The following table summarises the minimum direct gap, effective hole mass and shear modulus obtained so far for 9 crystals of space group R3m. Every value comes from a calculation with PBEsol, run in VASP.

| crystal | minimum direct gap (eV) | hole mass (mₑ) | shear modulus (GPa) |
|---|---|---|---|
| NbCu3Te3Se | 1.41 | 0.361 | 24 |
| Al4GaSb5 | 0.61 | 0.129 | 29 |
| ZnCd3SeS3 | 1.00 | 0.272 | 20 |
| LiCSN | 4.81 | 1.361 | 5 |
| Li3NbTe3S | 1.99 | 0.914 | 5 |
| AlGaSbP | 0.40 | 0.148 | 38 |
| Li3VTe3S | 1.22 | 0.777 | 4 |
| InAlSb2 | 0.40 | 0.072 | 24 |
| Al3B2As3P2 | 0.43 | 0.285 | 53 |

The table suggests that a higher shear modulus goes, more often than not, with a smaller minimum direct gap. This tendency does not hold everywhere. NbCu3Te3Se has a higher shear modulus than ZnCd3SeS3 (24 GPa against 20 GPa), yet its minimum direct gap of 1.41 eV is larger than the 1.00 eV of ZnCd3SeS3. For the rest of the table the mean shear modulus is 31 GPa, whereas for the 3 crystals that contain lithium it is 5 GPa.

Calculations of this kind do not show whether all of these crystals can actually be made, and some of them exist only on paper.